## Calculated mean nearest-neighbour distance, density, formation energy and minimum direct gap of crystals of three elements

The table lists the mean nearest-neighbour distance, density, formation energy and minimum direct gap of 9 crystals of three elements, which we calculate with PBE in GPAW.

\begin{tabular}{lrrrrr}
\hline
crystal & structure & mean nearest-neighbour distance (Å) & density (g/cm³) & formation energy (eV/atom) & minimum direct gap (eV) \\
\hline
Al2Ga3As5 & Imm2 & 2.49 & 4.44 & -0.3995 & 0.756 \\
Mg2AsBr & R3m & 2.58 & 2.83 & -0.7669 & 0.167 \\
NaInBr4 & R-3m & 2.82 & 4.16 & -0.9746 & 1.297 \\
K5LiSe3 & P-62m & 2.95 & 2.25 & -1.0079 & 1.419 \\
MgZn2S3 & P3m1 & 2.38 & 3.29 & -1.0176 & 2.249 \\
ScAlN2 & I4\_1/amd & 2.05 & 4.10 & -1.4266 & 1.085 \\
TiSnO4 & Pmn2\_1 & 2.01 & 5.51 & -2.2991 & 1.765 \\
LaScO3 & P-3m1 & 2.23 & 5.51 & -3.2795 & 3.041 \\
ZrHfO4 & Pmmn & 2.08 & 8.11 & -3.4161 & 4.204 \\
\hline
\end{tabular}

In most cases, a larger minimum direct gap goes with a lower formation energy. The tendency does not hold for K5LiSe3 and ScAlN2. Although K5LiSe3 has the larger minimum direct gap of the two, 1.419 eV against 1.085 eV, its formation energy of -1.0079 eV/atom is higher than the -1.4266 eV/atom of ScAlN2. The formation energy is highest for Al2Ga3As5, at -0.3995 eV/atom, and lowest for ZrHfO4, at -3.4161 eV/atom. Averaged over the 3 crystals that contain oxygen, the formation energy is -2.9982 eV/atom, against -0.9322 eV/atom for the remaining crystals.

PBE usually gives volumes slightly larger than measured, and so densities slightly too low.